The table lists the calculated bulk modulus, Poisson's ratio and elastic constant C13 of 8 crystals of four elements. All values were obtained with PET-OMat-S in UPET 0.3.1.

<table>
<tr><th>crystal</th><th>structure</th><th>bulk modulus (GPa)</th><th>Poisson's ratio</th><th>C13 (GPa)</th></tr>
<tr><td>ZrHf2TiN4</td><td>I4/mmm</td><td>252.2</td><td>0.27</td><td>123</td></tr>
<tr><td>Zr2Hf2CN3</td><td>R3m</td><td>235.5</td><td>0.25</td><td>151</td></tr>
<tr><td>Al3NiRhIr</td><td>P4mm</td><td>190.1</td><td>0.30</td><td>162</td></tr>
<tr><td>TiMn6Al3As3</td><td>P-6m2</td><td>130.6</td><td>0.22</td><td>39</td></tr>
<tr><td>AlGa2SbP2</td><td>I-4m2</td><td>64.2</td><td>0.26</td><td>47</td></tr>
<tr><td>Ag2Bi2SeS3</td><td>R-3m</td><td>56.7</td><td>0.38</td><td>44</td></tr>
<tr><td>NaLi2LaBi2</td><td>P-3m1</td><td>32.7</td><td>0.19</td><td>17</td></tr>
<tr><td>NaYInAg</td><td>P4mm</td><td>19.1</td><td>0.25</td><td>21</td></tr>
</table>

ZrHf2TiN4 shows the highest bulk modulus in the table, 252.2 GPa. The lowest bulk modulus, 19.1 GPa, belongs to NaYInAg. Across the table, the bulk modulus mostly increases with the elastic constant C13. Compared with ZrHf2TiN4, Al3NiRhIr has a higher elastic constant C13 (162 GPa against 123 GPa) but a bulk modulus that is lower (190.1 GPa against 252.2 GPa). This pair runs against the tendency.